### Computed formation energy and lattice parameter a of crystals of space group P4/mmm that contain sulfur

The data cover 11 crystals of space group P4/mmm that contain sulfur. For each one the table gives the formation energy and lattice parameter a. We calculated them with SevenNet-l3i5, using SevenNet.

| crystal | formation energy (eV/atom) | a (Å) |
|---|---|---|
| Ca2ZnCdS4 | -1.271 | 5.55 |
| Na4SeS | -1.082 | 4.74 |
| CaW2PbS6 | -0.419 | 4.71 |
| LaLuGa2S6 | -0.856 | 4.66 |
| Sn4TeSe2S | -0.368 | 4.32 |
| Sn2SeS | -0.411 | 4.21 |
| Hg2TeS | 0.053 | 4.20 |
| SnPbSO2 | -0.854 | 4.14 |
| TiPbSO2 | -1.723 | 3.96 |
| Mg2SeS | -1.294 | 3.80 |
| Zn4Se3S | -0.424 | 3.76 |

Among these crystals, the lattice parameter a of Ca2ZnCdS4 is largest, at 5.55 Å. The lattice parameter a of Zn4Se3S is smallest, at 3.76 Å. Knowing the lattice parameter a of a crystal here does not help predict its formation energy. Hg2TeS and SnPbSO2 have nearly the same lattice parameter a (4.20 Å and 4.14 Å). Their formation energy differs clearly: 0.053 eV/atom against -0.854 eV/atom.